### Films with (100) faces: mean nearest-neighbour distance and surface energy

The following 12 films with (100) faces are listed with their mean nearest-neighbour distance and surface energy, as calculated with PET-OMat-S in the program UPET 0.3.1.

| crystal | crystal structure | film | mean nearest-neighbour distance (Å) | surface energy (J/m²) |
|---|---|---|---|---|
| Sc3AlN4(100) | I4/mmm | 11.0 Å | 2.1218 | 1.0 |
| Al3In(100) | I4/mmm | 6.3 Å | 2.9455 | 0.6 |
| TiMnSi2(100) | Pmn2_1 | 3.8 Å | 2.4255 | 1.7 |
| FeNi2(100) | I4/mmm | 5.0 Å | 2.4117 | 2.5 |
| BaNi2AsP(100) | I4mm | 5.9 Å | 2.4429 | 0.7 |
| InPd2Sb(100) | Pmn2_1 | 7.9 Å | 2.6631 | 0.8 |
| ScSnSe2I(100) | I-4m2 | 9.0 Å | 2.6696 | 0.1 |
| ScTaB2(100) | Pmn2_1 | 9.4 Å | 2.0738 | 2.6 |
| NaAlGe(100) | P4/nmm | 10.5 Å | 2.7597 | 0.6 |
| Al5As4P(100) | Imm2 | 4.0 Å | 2.3805 | 0.6 |
| SnPb4Se5(100) | I4/mmm | 8.6 Å | 2.8770 | 0.2 |
| PdPtSi2(100) | Pmn2_1 | 7.1 Å | 2.3967 | 1.3 |

The mean nearest-neighbour distance ranges from 2.0738 Å for ScTaB2(100) to 2.9455 Å for Al3In(100). As a rule, a higher surface energy goes with a smaller mean nearest-neighbour distance, though the pattern is not strict. One counterexample is Al3In(100), whose surface energy of 0.6 J/m² is higher than that of ScSnSe2I(100) (0.1 J/m²), although its mean nearest-neighbour distance, 2.9455 Å, is larger than the 2.6696 Å of ScSnSe2I(100).